**Calculated distance to the site's neighbours, maximum gap near the Fermi level and substitution energy in point defects in crystals that contain antimony**

Calculated distance to the site's neighbours, maximum gap near the Fermi level and substitution energy are given here for 8 point defects in crystals that contain antimony. The method is r2SCAN, and the program is the unnamed code.

| crystal | crystal structure | defect | mean distance to neighbours (Å) | max. gap near the Fermi level (eV) | substitution energy (eV) |
|---|---|---|---|---|---|
| CuSbS2 | Pnma | Ag-doped, cell of 32 atoms | 2.480 | 0.769 | 0.93 |
| Al2Ga4SbAs5 | Pm | Bi-doped, cell of 48 atoms | 2.648 | 0.487 | 0.72 |
| Al4GaSb5 | Imm2 | Te-doped, cell of 30 atoms | 2.769 | 1.216 | 0.72 |
| Ti4Co4SbAs3 | P-43m | Sc-doped, cell of 24 atoms | 2.544 | 1.245 | 0.49 |
| Ag3SbS3 | R3c | Sn-doped, cell of 42 atoms | 2.545 | 1.040 | 0.16 |
| GaSb | zinc blende | In-doped, cell of 32 atoms | 2.794 | 0.360 | 0.10 |
| Bi3SbTe3Se3 | – | Br-doped, sheet, cell of 20 atoms | 3.085 | 0.887 | 0.08 |
| InSb | zinc blende | Sc-doped, cell of 32 atoms | 2.841 | 0.393 | -0.70 |

- Of the crystals in the table, Ag-doped CuSbS2 has the highest substitution energy, at 0.93 eV. The lowest substitution energy belongs to Sc-doped InSb, at -0.70 eV.
- Crystals with a higher substitution energy mostly have a smaller distance to the site's neighbours. The rule has exceptions.
- Compare Te-doped Al4GaSb5 with Sn-doped Ag3SbS3. The substitution energy of Te-doped Al4GaSb5 is higher: 0.72 eV against 0.16 eV. The distance to the site's neighbours of Te-doped Al4GaSb5 is larger: 2.769 Å against 2.545 Å.

Each defect is neutral. Atoms added or removed are taken from or given to the pure elements.